The table lists the substitution energy and distance to the site's neighbours of 8 tungsten-doped crystals. All values were calculated with PET-OMAD-S in UPET.

```
crystal	crystal structure	defect	substitution energy (eV)	mean distance to neighbours (Å)
Hf2NbN3	P-3m1	W-doped, cell of 24 atoms	2.52	2.2055
TaNbO5	P2/m	W-doped, cell of 28 atoms	1.83	1.9316
NbMoN2	P-6m2	W-doped, cell of 32 atoms	1.77	2.1612
TiNbCN	P4/mmm	W-doped, cell of 32 atoms	1.66	2.1538
TaNb2N3	Amm2	W-doped, cell of 30 atoms	1.64	2.1786
Zr2NbC2N	P-3m1	W-doped, cell of 24 atoms	1.33	2.2317
Nb6AsP5	C2	W-doped, cell of 60 atoms	1.11	2.4999
Ti5Si3	P6_3/mcm	W-doped, cell of 32 atoms	0.59	2.5883
```

The table shows a trend. Where the distance to the site's neighbours is larger, the substitution energy is mostly lower. The trend does not hold for W-doped Hf2NbN3 and W-doped TiNbCN. Distance to the site's neighbours: 2.2055 Å for W-doped Hf2NbN3, 2.1538 Å for W-doped TiNbCN. Substitution energy: 2.52 eV for W-doped Hf2NbN3, 1.66 eV for W-doped TiNbCN. So W-doped Hf2NbN3 has the larger distance to the site's neighbours, but its substitution energy is higher. W-doped Hf2NbN3 and W-doped Zr2NbC2N have nearly the same distance to the site's neighbours (2.2055 Å and 2.2317 Å). Their substitution energy differs clearly: 2.52 eV against 1.33 eV.